The table lists the density of states near the Fermi level and work function of 7 films with (110) faces, calculated with optB86b-vdW in VASP. Structures used here come from an earlier relaxation with PBE.

<table>
<tr><th>crystal</th><th>crystal structure</th><th>film</th><th>DOS within 0.2 eV of the Fermi level (states/eV per atom)</th><th>work function (eV)</th></tr>
<tr><td>Al2NiCu(110)</td><td>P4/mmm</td><td>8.3 Å</td><td>0.4</td><td>4.843</td></tr>
<tr><td>ZrC(110)</td><td>rock salt</td><td>6.7 Å</td><td>0.3</td><td>3.313</td></tr>
<tr><td>ScCu(110)</td><td>CsCl type</td><td>13.8 Å</td><td>0.9</td><td>3.730</td></tr>
<tr><td>AlFe(110)</td><td>CsCl type</td><td>6.1 Å</td><td>1.3</td><td>4.868</td></tr>
<tr><td>AlRh(110)</td><td>CsCl type</td><td>17.0 Å</td><td>0.3</td><td>5.080</td></tr>
<tr><td>Mo(110)</td><td>bcc</td><td>13.4 Å</td><td>0.8</td><td>4.735</td></tr>
<tr><td>FeNi(110)</td><td>–</td><td>9 Å, Fe at the surface</td><td>1.0</td><td>4.785</td></tr>
</table>

Here the density of states near the Fermi level shows no consistent relation to the work function. Al2NiCu(110) and AlFe(110) show that a similar work function need not mean a similar density of states near the Fermi level. The work functions are 4.843 eV and 4.868 eV, the densities of states near the Fermi level 0.4 states/eV per atom and 1.3 states/eV per atom. The largest work function in the table belongs to AlRh(110), at 5.080 eV, and the smallest to ZrC(110), at 3.313 eV.